We compute the mean nearest-neighbour distance and density of 11 crystals of four elements with LDA, using CP2K 2026.2, and collect the results in the table below. We obtain the mean atomic mass from the chemical formula, not from the calculations.

| crystal | structure | mean nearest-neighbour distance (Å) | density (g/cm³) | mean atomic mass (u) |
|---|---|---|---|---|
| Cd4SnTe4Se | R3m | 2.94 | 7.31 | 115.77 |
| SnPbSeS | C2 | 2.82 | 7.16 | 109.24 |
| ZnCdTeSe | R3m | 2.52 | 5.82 | 96.09 |
| AlIn3Sb3N | R3m | 2.31 | 5.90 | 93.84 |
| Zn6Te4SeS | P-4m2 | 2.50 | 5.65 | 84.48 |
| AlIn4AsP4 | Cm | 2.47 | 4.68 | 68.51 |
| Ti2SnPb3O9 | P4mm | 2.01 | 8.61 | 65.34 |
| Sc2GeTeS3 | Imm2 | 2.45 | 4.29 | 55.19 |
| LaTiSnO6 | I-4 | 1.99 | 5.67 | 44.61 |
| CaCo2SnO6 | R32 | 1.93 | 6.46 | 37.26 |
| YSc3Al3N7 | R3m | 2.14 | 4.72 | 28.77 |

Of all entries, Cd4SnTe4Se shows the largest mean nearest-neighbour distance, at 2.94 Å, while CaCo2SnO6 shows the smallest mean nearest-neighbour distance, at 1.93 Å. The mean nearest-neighbour distance and the mean atomic mass follow a common trend: where the mean nearest-neighbour distance is larger, the mean atomic mass is usually higher too. One exception is AlIn4AsP4: its mean nearest-neighbour distance is larger than that of AlIn3Sb3N (2.47 Å against 2.31 Å), yet its mean atomic mass is lower (68.51 u against 93.84 u). With LDA, volumes tend to fall slightly below measured values, which raises the densities slightly.